Below are 7 point defects in crystals that contain nickel. For each, the table gives substitution energy and change in volume per atom as calculated with SevenNet-0 in SevenNet 0.13.0.

```
crystal   crystal structure                      defect  substitution energy (eV)  change in volume (%)
FeNi3            Cu3Au type  Ru-doped, cell of 32 atoms                       0.8                   0.6
CaMgNi4               F-43m  Au-doped, cell of 24 atoms                      −0.5                   2.4
VCoNiSi3                R3m  Ti-doped, cell of 24 atoms                      −1.1                   0.3
AlNi4As3              P-6m2  Hg-doped, cell of 32 atoms                       1.4                   1.4
Al4Ni3Pt             P4/mmm  Ga-doped, cell of 32 atoms                       1.4                   3.5
InNi3            Cu3Au type  Pt-doped, cell of 32 atoms                      −0.5                   1.5
CoNiSi4              P4/mmm  Ag-doped, cell of 24 atoms                       2.6                   3.9
```

A larger change in volume per atom mostly goes with a higher substitution energy in this table. An example that breaks the trend is Au-doped CaMgNi4, whose change in volume per atom of 2.4 % is larger than the 1.4 % of Hg-doped AlNi4As3, but whose substitution energy of −0.5 eV is lower than the 1.4 eV of Hg-doped AlNi4As3. The highest substitution energy is that of Ag-doped CoNiSi4, at 2.6 eV. The lowest substitution energy is that of Ti-doped VCoNiSi3, at −1.1 eV. The energies listed assume neutral defects and the pure elements as the source and sink of atoms.